Gold-doped crystals: substitution energy, maximum atomic spin moment and distance to the site's neighbours

The table lists 8 gold-doped crystals together with their substitution energy, maximum atomic spin moment and distance to the site's neighbours, calculated with PBE in VASP 6.6.1.

| crystal | crystal structure | defect | substitution energy (eV) | max. spin moment of an atom (μB) | mean distance to neighbours (Å) |
|---|---|---|---|---|---|
| MgSn2O3 | P2_1/m | Au-doped, cell of 24 atoms | 5.7 | 0.45 | 2.1643 |
| MgZn2O3 | P3m1 | Au-doped, +0.75% biaxial strain in the (0001) plane, cell of 24 atoms | 7.0 | 0.36 | 2.2540 |
| ZnF2 | rutile | Au-doped, cell of 24 atoms | 5.1 | 0.63 | 2.2838 |
| CaMgF4 | I4_1md | Au-doped, cell of 24 atoms | 9.6 | 0.64 | 2.2993 |
| Fe7Co | Im-3m | Au-doped, cell of 32 atoms | 1.0 | 2.53 | 2.5793 |
| MgVAs2 | P6_3/mmc | Au-doped, cell of 32 atoms | 1.4 | 0.90 | 2.6421 |
| FePt2MoSn2 | R3m | Au-doped, cell of 24 atoms | 1.3 | 3.22 | 2.7328 |
| MnPt3 | Cu3Au type | Au-doped, cell of 32 atoms | 1.7 | 3.80 | 2.8294 |

The substitution energy and the maximum atomic spin moment tend to move in opposite directions across the table. A counterexample is provided by Au-doped CaMgF4 and Au-doped MgSn2O3. The substitution energy is 9.6 eV for Au-doped CaMgF4 and 5.7 eV for Au-doped MgSn2O3, so that of Au-doped CaMgF4 is higher. The maximum atomic spin moment is 0.64 μB for Au-doped CaMgF4 and 0.45 μB for Au-doped MgSn2O3, so that of Au-doped CaMgF4 is larger.